Computed density and volume per atom, crystals of space group Cmmm

We calculate the density and volume per atom of 7 crystals of space group Cmmm with PET-OMat-S, using UPET 0.3.1, and collect the results in the table below. The formula gives the mean atomic mass, so no calculation enters it.

```
crystal,density (g/cm³),volume per atom (Å³),mean atomic mass (u)
VWSi2Ge2,8.489,14.221,72.70
FeW,14.283,13.932,119.84
Al3Rh5,8.925,13.848,74.44
Fe7Pd,8.458,12.205,62.17
HfTa2NbC4,12.242,11.552,85.17
ZrTa2WC4,12.485,11.389,85.63
ZrCr3N4,6.416,9.811,37.91
```

Each crystal holds the same place in the order by mean atomic mass as in the order by density. For density, the values run between 6.416 g/cm³ for ZrCr3N4 and 14.283 g/cm³ for FeW. A mean density of 11.752 g/cm³ holds for the 3 crystals that contain tungsten, against 9.010 g/cm³ for the remaining ones.